### Density of states near the Fermi level and defect formation energy for a set of point defects in crystals that contain aluminium

For 8 point defects in crystals that contain aluminium, we collect here the density of states near the Fermi level and defect formation energy as obtained from r2SCAN calculations carried out in VASP 6.6.1.

```
crystal	crystal structure	defect	DOS within 0.4 eV of the Fermi level (states/eV per atom)	defect formation energy (eV)
Ti3AlN4	P-43m	Ti-on-Al antisite, cell of 32 atoms	0.4	-1.538
Ti4Nb3Al9	P4/mmm	Ti-on-Al antisite (next to 8 Al and 4 Ti), cell of 32 atoms	0.6	-0.831
AlCu	C2/m	Cu vacancy (site 2 of 3), cell of 29 atoms	0.2	0.557
Ti4Al2WC3	R3m	W-on-Ti antisite (site 3 of 4), cell of 40 atoms	0.4	0.985
Al5Mo	R-3c	Al vacancy (next to 9 Al and 3 Mo), cell of 47 atoms	0.2	1.363
NbAl3	I4/mmm	Nb-on-Al antisite (site 2 of 2), cell of 36 atoms	0.3	1.473
AlGaAsN	P3m1	N vacancy, cell of 35 atoms	0.2	1.901
ThAl4C4	I4/m	Th-on-Al antisite, cell of 27 atoms	0.1	2.553
```

Of all entries, the Ti-on-Al antisite in Ti4Nb3Al9 shows the highest density of states near the Fermi level and the Th-on-Al antisite in ThAl4C4 the lowest. The defect formation energy and the density of states near the Fermi level broadly move in opposite directions: where the defect formation energy is higher, the density of states near the Fermi level is usually lower.

Among the departures from this tendency is the Nb-on-Al antisite in NbAl3. Its defect formation energy of 1.473 eV exceeds the 0.557 eV of the Cu vacancy in AlCu, whereas its density of states near the Fermi level (0.3 states/eV per atom) is higher than the 0.2 states/eV per atom found for the Cu vacancy in AlCu. For the 3 entries that contain titanium, the mean density of states near the Fermi level comes to 0.5 states/eV per atom. The other entries average 0.2 states/eV per atom.